The following table gives 14 point defects in crystals that contain cadmium together with their maximum gap near the Fermi level and maximum atomic spin moment, as obtained from PBEsol calculations run in VASP 6.6.1.

\begin{tabular}{lrrrr}
\hline
crystal & crystal structure & defect & max. gap near the Fermi level (eV) & max. spin moment of an atom (μB) \\
\hline
CdSe & zinc blende & 12.5\% Mn & 0.246 & 4.2 \\
CdTe & wurtzite & 5.56\% Mn, +1.6\% biaxial strain in the (0001) plane & 0.583 & 4.2 \\
Cd4SeS3 & P-43m & Fe-doped, cell of 32 atoms & 0.684 & 3.3 \\
ZnCdC4S4N4 & I-4 & C vacancy, cell of 27 atoms & 0.884 & 0.7 \\
ZnCdW2O8 & P2 & 12.5\% F & 2.779 & 0.6 \\
ScInCdO4 & R3m & middle pair of N dopants, cell of 28 atoms & 0.302 & 0.5 \\
CdI2 & – & 12.5\% S, sheet & 2.149 & 0.4 \\
Mg3Zn2CdO6 & P3m1 & 4.17\% N & 0.909 & 0.4 \\
K2CdSe2O6 & R-3m & 12.5\% Sr & 2.302 & 0.3 \\
CdSnF6 & R-3 & Cd-on-Sn antisite, +1.2\% biaxial strain in the (0001) plane, cell of 32 atoms & 3.197 & 0.3 \\
MgCdSeS & P3m1 & Mg vacancy, cell of 35 atoms & 1.398 & 0.2 \\
MgCdF4 & Cmmm & Mg vacancy, +1.5\% biaxial strain in the (010) plane, cell of 23 atoms & 4.300 & 0.2 \\
Na2CdSiO4 & C222\_1 & Ga-doped, cell of 32 atoms & 2.285 & 0.1 \\
ZnGa4CdO8 & F-43m & Zn-on-Ga antisite, cell of 28 atoms & 1.557 & 0.1 \\
\hline
\end{tabular}

- Averaged over the 6 crystals that contain oxygen, the maximum atomic spin moment is 0.3 μB. For the remaining crystals the average is 1.7 μB.
- Crystals with a larger maximum gap near the Fermi level tend to have a smaller maximum atomic spin moment, although the trend is not strict.
- Not every pair follows this pattern. Compare ZnCdW2O8 with 12.5% F and the Mg vacancy in MgCdSeS: ZnCdW2O8 with 12.5% F has the larger maximum gap near the Fermi level, 2.779 eV to 1.398 eV, and still its maximum atomic spin moment, 0.6 μB, is larger than the 0.2 μB of the Mg vacancy in MgCdSeS.